Results for crystals that contain lead: minimum optical phonon frequency and longitudinal speed of sound

Each row of the table is one of 8 crystals that contain lead. The columns give the minimum optical phonon frequency and longitudinal speed of sound. All entries were obtained with optB88-vdW in SIESTA 5.4.2.

| crystal | min. optical phonon at Γ (cm⁻¹) | longitudinal speed of sound (km/s) |
|---|---|---|
| Mg4SiPbO8 (F-43m) | 121 | 6.765 |
| SrPbF4 (R-3m) | 63 | 4.287 |
| NbAlPb2O6 (Fm-3m) | 41 | 5.895 |
| Ba2TiPbO6 (Fm-3m) | -27 | 5.848 |
| Li2PbAsN (P4/mmm) | -52 | 3.928 |
| KPbCl3 (cubic perovskite) | -63 | 3.383 |
| Ba2ZrPbO6 (Fm-3m) | -102 | 5.815 |
| IrPb (P6/mmm) | -103 | 3.472 |

No crystal in the table exceeds the longitudinal speed of sound of Mg4SiPbO8, which is 6.765 km/s. None falls below that of KPbCl3, which is 3.383 km/s. The minimum optical phonon frequency and the longitudinal speed of sound tend to rise together. This holds for most, though not necessarily all, entries. SrPbF4 and Ba2TiPbO6 go against this tendency. SrPbF4 has the higher minimum optical phonon frequency, 63 cm⁻¹ against -27 cm⁻¹. Yet its longitudinal speed of sound is lower, 4.287 km/s against 5.848 km/s. Ba2ZrPbO6 and IrPb have nearly the same minimum optical phonon frequency, -102 cm⁻¹ and -103 cm⁻¹. Their longitudinal speeds of sound differ clearly, 5.815 km/s against 3.472 km/s.

Negative entries in the phonon table stand for imaginary frequencies. An imaginary frequency means that the structure is not stable in this form. Limitation: the calculations say nothing about whether the crystals can be made. Some exist only on paper.